**Values of volume per atom, band gap and density across crystals that contain oxygen**

Calculations with MS-B86bl in VASP give the volume per atom, band gap and density of 11 crystals that contain oxygen, collected in the table.

| crystal | volume per atom (Å³) | band gap (eV) | density (g/cm³) |
|---|---|---|---|
| Si3SnO8 (Pmmm) | 9.1 | 3.4 | 5.0 |
| RuO2 (rutile) | 10.6 | 0.0 | 7.0 |
| TiO2 (rutile) | 10.7 | 2.1 | 4.1 |
| Ca2CuO3 (Immm) | 13.0 | 0.0 | 4.1 |
| SrHfO3 (I4/mcm) | 13.9 | 4.3 | 7.5 |
| BaNbO3 (cubic perovskite) | 13.9 | 0.0 | 6.6 |
| WO3 (ReO3 type) | 14.0 | 0.7 | 6.9 |
| Sr2ZrHfO6 (I4/m) | 14.1 | 4.1 | 6.4 |
| WO3 (P6/mmm) | 15.3 | 0.7 | 6.3 |
| YCuO2 (P6_3/mmc) | 15.7 | 2.8 | 4.9 |
| Ba2CuO3 (Immm) | 17.4 | 0.0 | 6.1 |

Across these crystals, the band gap does not follow the density in any evident way. A nearly equal density does not imply a similar band gap: Sr2ZrHfO6 and WO3 (P6/mmm) show 6.4 g/cm³ and 6.3 g/cm³, but 4.1 eV and 0.7 eV.